### Values of density and volume per atom for crystals that contain zinc

For 7 crystals that contain zinc, the density and volume per atom were computed with PBEsol using VASP, and the results are given in the table. Values of the mean atomic mass come from the chemical formula alone and are not outputs of the calculations.

```json
[
  {"crystal": "ZnN2", "structure": "I4/mmm", "density (g/cm³)": 3.1, "volume per atom (Å³)": 16.693, "mean atomic mass (u)": 31.13},
  {"crystal": "KErZnH6", "structure": "P3m1", "density (g/cm³)": 5.2, "volume per atom (Å³)": 9.877, "mean atomic mass (u)": 30.87},
  {"crystal": "Na2ZnSnO4", "structure": "P-1", "density (g/cm³)": 5.3, "volume per atom (Å³)": 11.496, "mean atomic mass (u)": 36.76},
  {"crystal": "TiZnCu2Se4", "structure": "I-4", "density (g/cm³)": 5.4, "volume per atom (Å³)": 21.499, "mean atomic mass (u)": 69.53},
  {"crystal": "Zn3CdHg2O6", "structure": "Cm", "density (g/cm³)": 7.9, "volume per atom (Å³)": 14.139, "mean atomic mass (u)": 67.14},
  {"crystal": "Ce2ZnCu3", "structure": "Cm", "density (g/cm³)": 8.4, "volume per atom (Å³)": 17.713, "mean atomic mass (u)": 89.38},
  {"crystal": "Ta2ZnMo", "structure": "Heusler", "density (g/cm³)": 13.5, "volume per atom (Å³)": 16.128, "mean atomic mass (u)": 130.81}
]
```

Crystals with a higher density generally have a higher mean atomic mass as well. Compared with ZnN2, KErZnH6 has a higher density (5.2 g/cm³ versus 3.1 g/cm³) but a lower mean atomic mass (30.87 u versus 31.13 u), contrary to the general pattern. Because density is mean atomic mass divided by volume per atom, heavier atoms can be outweighed by a larger volume. This is the case for ZnN2, whose atoms take up 16.693 Å³ each against 9.877 Å³ in KErZnH6, making it the less dense crystal.